## Results for films that contain arsenic: band gap and ionisation energy

The following table lists 12 films that contain arsenic together with their band gap and ionisation energy, values that were obtained from PBE calculations carried out in PySCF. The geometries were not relaxed anew here, but taken from an earlier relaxation with PBEsol.

```
crystal           crystal structure                    film  band gap (eV)  ionisation energy (eV)
K2HgAs(10-10)              P6_3/mmc                   9.0 Å           0.19                     2.3
Ba2CdAs2(100)                Cmc2_1                   4.6 Å           1.08                     2.5
CdAs(010)                      Pbca                  11.7 Å           0.48                     4.6
Al5Sb3As2(100)                I-4m2                   8.5 Å           0.71                     4.8
ScAlAsP(100)                 Pmn2_1                   6.1 Å           0.89                     4.8
In5As4P(11-20)                  R3m                   8.6 Å           0.98                     4.9
InAs(110)                         –  9 Å, As at the surface           0.88                     4.9
Al3In2As5(100)                I-4m2                   8.3 Å           1.03                     5.0
AlInAs2(11-20)                  R3m                   4.2 Å           1.75                     5.3
Al6SbAs2P3(100)                  C2                  18.0 Å           0.80                     5.4
B6As(0001)                     R-3m                   7.9 Å           1.32                     5.5
AlIn4AsP4(11-20)                R3m                   4.1 Å           1.86                     5.6
```

There is a general tendency for the ionisation energy to increase along with the band gap: a larger band gap usually goes together with a higher ionisation energy. An exception can be seen in Ba2CdAs2(100) compared with Al6SbAs2P3(100), since Ba2CdAs2(100) has a larger band gap (1.08 eV as opposed to 0.80 eV) but a lower ionisation energy (2.5 eV as opposed to 5.4 eV).